Data on elemental crystals: density of states near the Fermi level, density and volume per atom

Listed here are 13 elemental crystals together with their density of states near the Fermi level, density and volume per atom, which were computed with PBEsol using the unnamed plane-wave code.

| crystal | DOS within 0.2 eV of the Fermi level (states/eV per atom) | density (g/cm³) | volume per atom (Å³) |
|---|---|---|---|
| Ru (fcc) | 1.052 | 12.54 | 13.4 |
| Si (P-62m) | 0.452 | 3.30 | 14.1 |
| Pd (I4/mmm) | 1.500 | 12.05 | 14.7 |
| Pd (Cmcm) | 1.582 | 11.60 | 15.2 |
| Mo (Fddd) | 0.739 | 10.23 | 15.6 |
| Ti (Fddd) | 1.995 | 4.80 | 16.6 |
| Ti (Ibam) | 1.151 | 4.75 | 16.7 |
| Nb (Fddd) | 1.090 | 8.65 | 17.8 |
| Ge (Ia-3) | 0.204 | 5.78 | 20.9 |
| Pa (I4/mmm) | 2.433 | 16.38 | 23.4 |
| Sn (P-62m) | 0.571 | 7.50 | 26.3 |
| Th (bcc) | 1.536 | 12.59 | 30.6 |
| Rb (I4/mmm) | 0.887 | 1.64 | 86.6 |

At one end of the range stands Rb, whose volume per atom of 86.6 Å³ is the largest in the table, and at the other end Ru, with 13.4 Å³. Within this set, knowing the density of a crystal says little about its volume per atom. All densities here follow from the relation density = mean atomic mass / volume per atom, where a mass in u and a volume in Å³ give g/cm³ once the ratio is multiplied by 1.6605.